**Table of maximum shift of a host atom and outward shift of the neighbours for point defects in crystals that contain aluminium**

The table lists 17 point defects in crystals that contain aluminium. For each one it gives the maximum shift of a host atom and outward shift of the neighbours. All values were calculated with MEAM in LAMMPS.

```
crystal  crystal structure                                                        defect  max. shift of a host atom (Å)  mean outward shift of neighbours (Å)
Al3Fe5               Im-3m                   Fe vacancy (next to 8 Fe), cell of 31 atoms                          0.114                                  −0.1
AlCo             CsCl type                                  Co vacancy, cell of 31 atoms                          0.065                                  −0.1
Al5Ni                 P2/m  Ni-on-Al antisite (next to 10 Al and 2 Ni), cell of 36 atoms                          0.149                                  −0.1
Al                     fcc                                  Al vacancy, cell of 26 atoms                          0.032                                   0.0
Al9Co7               Pm-3m   Co-on-Al antisite (next to 8 Al and 6 Co), cell of 32 atoms                          0.086                                   0.0
Al2Ni                P-3m1                                  Al vacancy, cell of 26 atoms                          0.087                                   0.0
Ti3Al             P6_3/mmc                                  Ti vacancy, cell of 23 atoms                          0.058                                   0.0
Al5Ni2                C2/m         Al vacancy (next to 10 Al and 2 Ni), cell of 27 atoms                          0.049                                   0.0
TiAl2                 Cmmm                    Al vacancy (site 3 of 3), cell of 35 atoms                          0.104                                   0.0
Mg7Al                P-6m2                    Mg vacancy (site 3 of 3), cell of 47 atoms                          0.044                                   0.0
Al3Pd5                Pbam   Al-on-Pd antisite (next to 6 Al and 7 Pd), cell of 32 atoms                          0.283                                   0.0
AlN            zinc blende                                   N vacancy, cell of 31 atoms                          0.020                                   0.0
AlPt             CsCl type                           Al-on-Pt antisite, cell of 32 atoms                          0.040                                   0.0
Al3Pd2               P-3m1                           Al-on-Pd antisite, cell of 30 atoms                          0.270                                   0.0
Al7Ni                 C2/m                           Al-on-Ni antisite, cell of 32 atoms                          0.168                                   0.1
Ti2AlN3               C2/m                                  Al vacancy, cell of 35 atoms                          0.179                                   0.1
AlFe             CsCl type                           Al-on-Fe antisite, cell of 32 atoms                          0.058                                   0.1
```

Of all crystals in the table, the Al-on-Pd antisite in Al3Pd5 has the largest maximum shift of a host atom (0.283 Å). The N vacancy in AlN has the smallest maximum shift of a host atom (0.020 Å). We find no clear link between outward shift of the neighbours and maximum shift of a host atom in this data.